**Computed electron affinity and ionisation energy in films with (11-20) faces that contain antimony**

Here are the electron affinity and ionisation energy I got for 17 films with (11-20) faces that contain antimony. All values were calculated in CP2K 2026.2 with PBE. The geometries came from an earlier relaxation with PBEsol.

```
crystal              crystal structure    film  electron affinity (eV)  ionisation energy (eV)
InAlSb2(11-20)                     R3m   9.0 Å                    3.95                   4.720
Ga2SbAs(11-20)                     R3m  10.4 Å                    4.04                   4.642
Al3Ga2Sb2As3(11-20)                R3m   6.2 Å                    4.87                   4.999
BaTiNi2Sb2(11-20)                  R3m   4.3 Å                    3.06                   3.423
Al2SbP(11-20)                     P3m1   4.1 Å                    3.89                   5.595
AlInSbN(11-20)                    P3m1   3.9 Å                    3.51                   5.053
Ga3Sb2As(11-20)                   P3m1   4.2 Å                    3.79                   4.912
GaAlSb2(11-20)                    P3m1   8.7 Å                    3.92                   4.890
Ga5Sb3As2(11-20)                   R3m   6.3 Å                    4.54                   4.631
LuScNi2Sb2(11-20)                  R3m   8.6 Å                    3.57                   3.639
GaBSb2(11-20)                      R3m   8.0 Å                    4.21                   4.577
GaInSb2(11-20)                    P3m1   4.5 Å                    3.73                   5.014
In3SbAsP(11-20)                   P3m1   8.7 Å                    3.94                   4.863
Al5Sb4As(11-20)                    R3m   4.3 Å                    3.77                   5.281
Al4GaSbAs4(11-20)                  R3m   8.2 Å                    4.07                   4.978
Ga4InSb5(11-20)                    R3m   6.6 Å                    4.53                   4.564
La2BiSb(11-20)                    R-3m   4.6 Å                    3.19                   3.872
```

Of all the crystals in the table, Al3Ga2Sb2As3(11-20) came out with the largest electron affinity, 4.87 eV, while BaTiNi2Sb2(11-20) came out with the smallest electron affinity, 3.06 eV. In this table the electron affinity and the ionisation energy showed no clear relation. Taking only the 9 crystals that contain gallium, I got a mean electron affinity of 4.19 eV. The others gave a mean of 3.61 eV. A close pair in electron affinity was AlInSbN(11-20) and LuScNi2Sb2(11-20), at 3.51 eV and 3.57 eV. Their ionisation energy was not close at all: 5.053 eV and 3.639 eV.